**Bulk modulus and band gap of crystals that contain yttrium**

Here are calculated values for 9 crystals that contain yttrium, covering bulk modulus and band gap, obtained with PBE using CP2K 2026.2.

| crystal | bulk modulus (GPa) | band gap (eV) |
|---|---|---|
| YN (P6_3/mmc) | 129.7 | 0.72 |
| Y2BiSb (P4/mmm) | 58.2 | 0.00 |
| YNi2Si2 (I4/mmm) | 136.2 | 0.00 |
| YTl (CsCl type) | 55.9 | 0.00 |
| LuYF6 (P2/m) | 84.6 | 7.09 |
| YH3 (ReO3 type) | 40.5 | 2.36 |
| YAu (CsCl type) | 86.6 | 0.00 |
| YAlN2 (R3m) | 126.2 | 1.79 |
| Y3GaN4 (P-43m) | 116.3 | 0.39 |

Sorting by band gap tells little about the bulk modulus here, as the two do not appear to be related. Looking at the bulk modulus, the extremes are YNi2Si2 at 136.2 GPa and YH3 at 40.5 GPa. Averaged over the 3 entries that contain nitrogen, the bulk modulus is 124.1 GPa, while the remaining crystals average 77.0 GPa.